Computed maximum shift of a host atom and defect formation energy for point defects in crystals that contain selenium

This report covers 11 point defects in crystals that contain selenium. Their maximum shift of a host atom and defect formation energy were obtained from PET-OMat-S+D3(BJ) calculations carried out in UPET and are given in the following table.

| crystal | crystal structure | defect | max. shift of a host atom (Å) | defect formation energy (eV) |
|---|---|---|---|---|
| Ga4TeSe3 | P3m1 | H interstitial, cell of 33 atoms | 0.5 | 0.811 |
| Hf2SeS3 | P3m1 | Se interstitial, cell of 25 atoms | 1.2 | 1.899 |
| Cd6TeSe2S3 | Cm | Se vacancy (site 1 of 2), cell of 35 atoms | 0.7 | 2.252 |
| Mo2SeS3 | P3m1 | S interstitial, cell of 25 atoms | 1.0 | 2.430 |
| Cd2SeS | P-4m2 | Se-on-Cd antisite, cell of 32 atoms | 0.2 | 2.655 |
| Ga6Te2Se3S | – | Se vacancy (site 2 of 2), sheet, cell of 35 atoms | 0.3 | 2.784 |
| W3MoSe4S4 | Pmm2 | Se vacancy (next to 1 Mo and 2 W), cell of 23 atoms | 0.1 | 3.113 |
| W2Se3S | P3m1 | Se vacancy (site 2 of 3), cell of 23 atoms | 0.0 | 3.261 |
| W2Mo2Se3S5 | P3m1 | S vacancy (site 5 of 5), cell of 35 atoms | 0.0 | 3.692 |
| W5Se4S6 | Cm | S vacancy (site 5 of 6), cell of 29 atoms | 0.1 | 3.707 |
| WSeS | P-6m2 | W vacancy (next to 6 S), cell of 23 atoms | 0.1 | 6.050 |

A larger maximum shift of a host atom is, for the most part, accompanied by a lower defect formation energy. One departure from the trend concerns the W vacancy in WSeS and the Se vacancy in W2Se3S. With a maximum shift of a host atom of 0.1 Å, the W vacancy in WSeS lies above the Se vacancy in W2Se3S at 0.0 Å, but its defect formation energy, 6.050 eV, is higher than that of the Se vacancy in W2Se3S, 3.261 eV.

Each defect is taken to be neutral, and its energy refers to exchange of atoms with the pure elements.